**Computed density of states near the Fermi level, degree of spin polarisation near the Fermi level and maximum atomic spin moment across crystals that contain oxygen**

Calculated values of density of states near the Fermi level, degree of spin polarisation near the Fermi level and maximum atomic spin moment are given for 8 crystals that contain oxygen. The calculations used PBEsol in CP2K 2026.2. The crystal structures had been relaxed beforehand with PBE. Mean atomic masses are given for reference and follow from the formulae.

```
crystal,DOS within 0.2 eV of the Fermi level (states/eV per atom),mean atomic mass (u),degree of spin polarisation (%),max. spin moment of an atom (μB)
La2TiMnO6 (P4/mmm),0.30,47.7,22.07,3.36
TaVO4 (Cmmm),0.52,49.3,96.42,2.01
Sr2TiRuO6 (I4/m),0.27,42.0,63.88,1.44
Li2NbOsO6 (R3),0.41,39.3,45.14,1.41
HfV2O6 (P-3m1),0.56,41.8,100.00,1.32
LaTiO3 (P3m1),0.47,47.0,96.07,1.06
BaSrMgReO6 (F-43m),0.39,53.1,74.57,0.72
CaVO3 (cubic perovskite),0.31,27.8,15.09,0.34
```

Where the density of states near the Fermi level is higher, the degree of spin polarisation near the Fermi level is mostly higher too. For CaVO3 and Sr2TiRuO6 the order is different: CaVO3 has the higher density of states near the Fermi level (0.31 states/eV per atom versus 0.27 states/eV per atom), while its degree of spin polarisation near the Fermi level (15.09 %) is lower than that of Sr2TiRuO6 (63.88 %). Of the entries, 3 contain vanadium. Their mean density of states near the Fermi level is 0.46 states/eV per atom, compared with 0.37 states/eV per atom for the others. Values of density of states near the Fermi level range from 0.27 states/eV per atom for Sr2TiRuO6 to 0.56 states/eV per atom for HfV2O6.